# Maximum atomic spin moment, formation energy and volume per atom of crystals of space group P3m1

In the table, 6 crystals of space group P3m1 are given with their maximum atomic spin moment, formation energy and volume per atom, which were obtained from PBEsol calculations in the unnamed plane-wave code. Calculations like these leave open whether all listed crystals can be made, since some of them exist only on paper.

| crystal | max. spin moment of an atom (μB) | formation energy (eV/atom) | volume per atom (Å³) |
|---|---|---|---|
| TiNbCo8W2 | 0.095 | -0.138 | 11.8 |
| CoRu | 1.433 | 0.129 | 11.9 |
| VAlAsN | 1.496 | -0.297 | 15.6 |
| Co9Pd5 | 1.921 | 0.088 | 12.1 |
| LaFe3O6 | 3.759 | -1.394 | 12.3 |
| Mn3Cu2PtSb3 | 3.858 | 0.019 | 18.4 |

A tendency can be seen for the volume per atom to be larger in crystals whose maximum atomic spin moment is larger. This does not hold for every pair. Co9Pd5 has a larger maximum atomic spin moment than VAlAsN (1.921 μB against 1.496 μB), but a smaller volume per atom (12.1 Å³ against 15.6 Å³).

The mean volume per atom is 11.9 Å³ for the 3 crystals that contain cobalt and 15.4 Å³ for all others. The largest volume per atom in the table is found for Mn3Cu2PtSb3 (18.4 Å³), the smallest for TiNbCo8W2 (11.8 Å³).